Effective hole mass, formation energy and band gap of crystals of space group C2/m

Here we look at 12 crystals of space group C2/m. The table shows their effective hole mass, formation energy and band gap. We calculated these values with PBE, using Quantum ESPRESSO. The mean atomic mass was not computed by the program. It is simply worked out from the formula.

```
crystal,mean atomic mass (u),hole mass (mₑ),formation energy (eV/atom),band gap (eV)
Sc2AlGaN4,30,0.59,-1.1982,1.18
Li3SbAs2O6,32,1.40,-1.2119,0.61
Sc10GaInN12,33,0.41,-1.5498,0.47
Al2In2SiO8,34,2.91,-2.1967,1.67
HfTi2SiO8,36,2.50,-2.9819,1.82
Al2Ga3InN6,38,0.56,-0.2566,1.12
LaY5Nb2O14,45,2.00,-3.3102,2.95
Ba2YCu5S6,62,0.75,-1.1156,0.91
Ca4AsPI2,65,0.66,-1.4782,1.56
Ba4TaGaO8,66,3.17,-2.6848,3.17
Lu6TaNbO14,70,2.17,-3.3790,3.09
Sb4Te3S3,97,0.35,-0.1484,0.33
```

The effective hole mass and the band gap tend to move together. Where the effective hole mass is larger, the band gap is usually larger too. A few crystals may not follow this. Here is one exception. The effective hole mass of Li3SbAs2O6 is 1.40 mₑ, and that of Sc2AlGaN4 is 0.59 mₑ. So Li3SbAs2O6 has the larger effective hole mass. But the band gap of Li3SbAs2O6 is smaller: 0.61 eV, compared with 1.18 eV for Sc2AlGaN4. Let us compare averages. The 6 crystals that contain oxygen have a mean effective hole mass of 2.36 mₑ. The rest have a mean effective hole mass of 0.55 mₑ. Which crystal has the largest effective hole mass? The answer is Ba4TaGaO8, with 3.17 mₑ. The smallest effective hole mass is found for Sb4Te3S3, with 0.35 mₑ. Keep in mind that PBE tends to give band gaps that are too small. Measured band gaps are usually larger. Calculations like these cannot tell us whether every one of these crystals can be made. Some of them exist only on paper.